The table lists the longitudinal speed of sound, Grüneisen parameter and linear thermal expansion coefficient at 300 K of 13 crystals of space group P4/mmm. All values were calculated with PET-OMAD-S in UPET 0.3.1.

```
crystal  longitudinal speed of sound (km/s)  Grüneisen parameter at 300 K  linear thermal expansion at 300 K (×10⁻⁶/K)
ScTiRu2                               5.707                         1.714                                            9
Mg4GePb                               4.333                         1.613                                           20
TiRu6Mo                               6.181                         2.479                                            9
Ag2BrCl                               3.161                         2.609                                           31
WMoSi4                                7.231                         1.666                                            7
CaMgS2                                6.875                         1.882                                           18
TiRu2Si                               6.937                         1.901                                            7
RuOsSi2                               6.094                         2.428                                            9
NiIrSi4                               5.777                         1.806                                            9
Sc2AgRh                               4.877                         1.943                                           13
TiZnIr2                               4.672                         2.347                                           10
SrAg                                  3.050                         1.629                                           25
TaNbNi2                               4.944                         2.341                                           11
```

A mean linear thermal expansion coefficient at 300 K of 23 ×10⁻⁶/K is obtained for the 3 crystals that contain silver. The remaining crystals give 11 ×10⁻⁶/K. The linear thermal expansion coefficient at 300 K and the longitudinal speed of sound tend to move in opposite directions. A larger linear thermal expansion coefficient at 300 K is mostly found with a lower longitudinal speed of sound. CaMgS2 is an exception. Its linear thermal expansion coefficient at 300 K is larger than that of ScTiRu2 (18 ×10⁻⁶/K against 9 ×10⁻⁶/K). Yet its longitudinal speed of sound, 6.875 km/s, is higher than that of ScTiRu2, 5.707 km/s.